## Table of mean nearest-neighbour distance, formation energy and density: crystals that contain nitrogen

For 14 crystals that contain nitrogen, the mean nearest-neighbour distance, formation energy and density were calculated with PBE using GPAW, and the table gives the results.

| crystal | structure | mean nearest-neighbour distance (Å) | formation energy (eV/atom) | density (g/cm³) |
|---|---|---|---|---|
| ZrNb3N4 | Pm-3m | 2.23 | -1.1828 | 8.0 |
| ZrNb5N6 | Cmmm | 2.19 | -1.1239 | 8.1 |
| Sc2AlBN4 | P4/mmm | 1.97 | -0.6235 | 3.9 |
| Hf2Ti2WN5 | Imm2 | 2.17 | -1.3056 | 11.0 |
| MgGeN2 | P-6m2 | 2.04 | -0.0972 | 4.6 |
| LaN | rock salt | 2.66 | -1.2660 | 6.8 |
| Al3As2N | P3m1 | 2.20 | -0.3845 | 3.6 |
| Ta2NbN3 | P-62c | 2.23 | -1.1477 | 12.6 |
| AlIn2BN4 | P3m1 | 1.84 | -0.0997 | 5.6 |
| Ca2N | R-3m | 2.43 | -0.7266 | 2.2 |
| TiVCN | R3m | 2.09 | -1.0238 | 5.5 |
| YN | P6_3/mmc | 2.32 | -1.6304 | 5.0 |
| HfN | WC type | 2.31 | -1.2886 | 13.2 |
| BSi2N | Pmm2 | 1.80 | 0.0524 | 3.0 |

The largest mean nearest-neighbour distance in the table belongs to LaN, at 2.66 Å, and the smallest to BSi2N, at 1.80 Å. In most pairs, the crystal with the higher formation energy has the smaller mean nearest-neighbour distance. Compare Ca2N with Hf2Ti2WN5: the formation energy is -0.7266 eV/atom against -1.3056 eV/atom, while the mean nearest-neighbour distance is 2.43 Å against 2.17 Å, so Ca2N has the larger mean nearest-neighbour distance despite the higher formation energy.